For 9 films that contain lithium, the ionisation energy, electron affinity and minimum direct gap were calculated with PBEsol using SIESTA 5.4.2 and are given below. These calculations start from structures relaxed with PBE.

```
crystal,crystal structure,film,ionisation energy (eV),electron affinity (eV),minimum direct gap (eV)
Li2CO3(001),C2/c,11.5 Å,6.179,1.1,5.149
LiTaO3(0001),R-3,19.3 Å,6.777,2.4,4.407
Li3AgBrCl3(100),I4mm,10.3 Å,5.905,3.1,3.449
Li2ZrO3(010),C2/c,13.6 Å,5.328,2.5,2.873
KLi2PS4(100),I-42m,6.5 Å,5.463,2.8,2.704
Li2TaNbO6(11-20),R-3,7.8 Å,6.798,4.2,2.616
LiAgF2(100),Pmn2_1,7.8 Å,5.909,4.7,1.691
LiBC(11-20),P6_3/mmc,5.5 Å,4.136,3.4,0.756
LiP5(100),Pna2_1,10.5 Å,4.317,3.7,0.654
```

Among these crystals, the minimum direct gap of Li2CO3(001) is largest, at 5.149 eV. That of LiP5(100) is smallest, at 0.654 eV. In most cases, the minimum direct gap is smaller where the electron affinity is larger. Compared with LiBC(11-20), Li2TaNbO6(11-20) has a larger electron affinity, 4.2 eV against 3.4 eV, and nevertheless a larger minimum direct gap, 2.616 eV against 0.756 eV. LiAgF2(100) and LiP5(100) break the trend as well: the electron affinity of LiAgF2(100) is larger (4.7 eV against 3.7 eV), while its minimum direct gap is larger (1.691 eV against 0.654 eV).